Results for films that contain gallium: mean nearest-neighbour distance, band gap and ionisation energy

The following 12 films that contain gallium were calculated with PBE in CP2K 2026.2. The table gives their mean nearest-neighbour distance, band gap and ionisation energy.

| crystal | crystal structure | film | mean nearest-neighbour distance (Å) | band gap (eV) | ionisation energy (eV) |
|---|---|---|---|---|---|
| ScAl2GaO6(0001) | – | 9 Å, Sc at the surface | 1.893 | 2.7 | 3.78 |
| Ga2SbAs(11-20) | R3m | 8.3 Å | 2.538 | 0.8 | 4.62 |
| Al3GaO6(100) | – | 12 Å, Ga at the surface | 1.807 | 3.6 | 7.22 |
| Ga2Se3(010) | Cc | 6.0 Å | 2.385 | 1.4 | 5.46 |
| GaBSb2(11-20) | R3m | 4.1 Å | 2.335 | 0.9 | 5.06 |
| NbGaO4(100) | Cmmm | 6.5 Å | 1.864 | 1.7 | 7.57 |
| AlGa2AsPN(010) | – | 7 Å, As at the surface | 2.062 | 1.7 | 5.43 |
| Al5Ga2N7(110) | – | 11 Å, Ga at the surface | 1.878 | 2.4 | 5.96 |
| ScAlGaN3(010) | Imm2 | 8.8 Å | 2.089 | 2.0 | 4.58 |
| ScGaO3(100) | C2/m | 19.0 Å | 1.912 | 3.3 | 6.56 |
| Ga5In3As2N10(11-20) | – | 8 Å, As at the surface | 1.965 | 1.2 | 5.11 |
| AlGaSbP(11-20) | P3m1 | 6.1 Å | 2.442 | 0.5 | 5.15 |

There is an inverse tendency: where the mean nearest-neighbour distance is larger, the band gap is usually smaller. The tendency does not hold for ScGaO3(100) and NbGaO4(100). Although ScGaO3(100) has a larger mean nearest-neighbour distance (1.912 Å against 1.864 Å), its band gap is larger (3.3 eV against 1.7 eV). Likewise, ScAlGaN3(010) has a larger mean nearest-neighbour distance than Ga5In3As2N10(11-20) (2.089 Å and 1.965 Å), while its band gap of 2.0 eV is larger than the 1.2 eV found for Ga5In3As2N10(11-20). At 2.538 Å, the mean nearest-neighbour distance of Ga2SbAs(11-20) is the largest in the set. The mean nearest-neighbour distance of Al3GaO6(100), 1.807 Å, is the smallest.